## Results for crystals that contain oxygen: density, volume per atom and minimum direct gap

The density, volume per atom and minimum direct gap shown here for 17 crystals that contain oxygen come from revPBE+D3(BJ) calculations run in CP2K 2026.2. No calculation is needed for the mean atomic mass, since the formula fixes it.

| crystal | structure | density (g/cm³) | volume per atom (Å³) | minimum direct gap (eV) | mean atomic mass (u) |
|---|---|---|---|---|---|
| BiIO | P4/nmm | 8.133 | 23.95 | 1.815 | 117.3 |
| RbNaO | P4/nmm | 3.045 | 22.62 | 1.081 | 41.5 |
| CsNaI2O8 | R-3m | 3.835 | 19.40 | 1.892 | 44.8 |
| SiGeO4 | P6_3mc | 2.386 | 19.11 | 4.050 | 27.5 |
| GeO2 | Ima2 | 3.076 | 18.83 | 3.775 | 34.9 |
| SrSeO4 | F-43m | 3.525 | 18.10 | 3.039 | 38.4 |
| CaPbO2 | Pmma | 7.181 | 16.14 | 1.025 | 69.8 |
| CeO2 | fluorite | 7.067 | 13.48 | 2.053 | 57.4 |
| ZnIn2O4 | spinel | 6.494 | 13.11 | 1.263 | 51.3 |
| MgZn4O5 | R3m | 5.000 | 12.15 | 1.034 | 36.6 |
| AlInO3 | R32 | 5.880 | 10.72 | 2.689 | 38.0 |
| MgO2 | R-3m | 3.013 | 10.34 | 2.450 | 18.8 |
| MgZnO2 | P4/mmm | 5.218 | 9.68 | 2.891 | 30.4 |
| Mg3ZnO4 | P4/mmm | 4.393 | 9.56 | 3.602 | 25.3 |
| CO2 | Ima2 | 2.590 | 9.41 | 7.062 | 14.7 |
| Li2AlGaO4 | C2/m | 4.345 | 8.34 | 5.076 | 21.8 |
| SiO2 | rutile | 4.250 | 7.82 | 5.358 | 20.0 |

The volume per atom and the mean atomic mass mostly move together, so a larger volume per atom usually means a higher mean atomic mass. Not every pair fits. The volume per atom of SiGeO4 is larger than that of ZnIn2O4 (19.11 Å³ against 13.11 Å³), and still the mean atomic mass of SiGeO4 is lower (27.5 u against 51.3 u).